Table of mean nearest-neighbour distance, shear modulus and Poisson's ratio for crystals that contain zinc

I ran PET-OMat-S calculations in UPET for 11 crystals that contain zinc. The table gives their mean nearest-neighbour distance, shear modulus and Poisson's ratio.

| crystal | structure | mean nearest-neighbour distance (Å) | shear modulus (GPa) | Poisson's ratio |
|---|---|---|---|---|
| ZnMo3N | Pm-3m | 2.22 | 105.9 | 0.31 |
| Zn2CdCuO4 | P3m1 | 2.02 | 27.6 | 0.39 |
| Mg3ZnBe2Cd2S8 | P2 | 2.31 | 26.3 | 0.32 |
| MgZn2CdSe2S2 | P2 | 2.45 | 22.5 | 0.32 |
| La2ZnAg | P4/mmm | 3.26 | 21.2 | 0.30 |
| MgZnSe2 | I-42d | 2.52 | 21.1 | 0.31 |
| MgZnCd2Se4 | Amm2 | 2.57 | 18.3 | 0.33 |
| ZnCd2HgSe4 | Cm | 2.59 | 17.3 | 0.33 |
| MgZnCd2Te3Se | Pm | 2.68 | 15.3 | 0.32 |
| MgZnCd2Te4 | Aem2 | 2.76 | 14.5 | 0.32 |
| ZnSbS | Pnma | 2.49 | 11.3 | 0.34 |

Crystals with a higher shear modulus mostly have a smaller mean nearest-neighbour distance. It is a tendency, not a strict rule. Against this, La2ZnAg has a higher shear modulus than ZnSbS (21.2 GPa against 11.3 GPa). Its mean nearest-neighbour distance, 3.26 Å, is larger than that of ZnSbS, 2.49 Å. Keep in mind that these calculations say nothing about whether each crystal can actually be made. A few are known only on paper.